## Crystals that contain arsenic: computed minimum direct gaps

The table summarizes the minimum direct gaps computed for 18 crystals that contain arsenic, using the r2SCANh method as implemented in VASP 6.6.1. The crystal structures had been relaxed beforehand with PBEsol. The mean atomic mass is not a calculated result but follows directly from the chemical formula.

\begin{tabular}{lrrr}
\hline
crystal & structure & mean atomic mass (u) & minimum direct gap (eV) \\
\hline
AlAs & wurtzite & 50.95 & 2.8 \\
Al4GaAs5 & R3m & 55.23 & 2.2 \\
AlGa2As2P & Imm2 & 57.87 & 2.1 \\
GaB2As3 & Imm2 & 52.68 & 1.6 \\
CaZn2As2 & P-3m1 & 64.14 & 1.5 \\
GaAs & zinc blende & 72.32 & 1.5 \\
Al2SbAs & P3m1 & 62.66 & 1.5 \\
Ca3SbAs & Pm-3m & 63.38 & 1.4 \\
SrCd2As2 & P-3m1 & 92.46 & 1.2 \\
ZnGeAs2 & I-42d & 71.96 & 1.1 \\
Ca3AsP & Pm-3m & 45.23 & 1.1 \\
AlIn4As5 & Cm & 86.09 & 1.0 \\
Ca3BiAs & Pm-3m & 80.83 & 0.8 \\
GaInAs2 & P-4m2 & 83.60 & 0.8 \\
InAs & wurtzite & 94.87 & 0.7 \\
Ga3SbAs2 & P3m1 & 80.13 & 0.5 \\
GaIn4Sb3As2 & Imm2 & 104.41 & 0.4 \\
SrAuAs & P6\_3/mmc & 119.84 & 0.2 \\
\hline
\end{tabular}

A larger minimum direct gap is generally accompanied by a lower mean atomic mass, although the trend is not strict. This tendency is not followed by CaZn2As2 and Ca3AsP. Although the minimum direct gap of CaZn2As2 is larger (1.5 eV against 1.1 eV), its mean atomic mass of 64.14 u is higher than the 45.23 u of Ca3AsP. A further exception was found for SrCd2As2 and Ga3SbAs2. The larger minimum direct gap was obtained for SrCd2As2 (1.2 eV against 0.5 eV), yet its mean atomic mass (92.46 u) is higher than that of Ga3SbAs2 (80.13 u). Among the crystals listed, AlAs exhibits the largest minimum direct gap, at 2.8 eV, while SrAuAs exhibits the smallest, at 0.2 eV.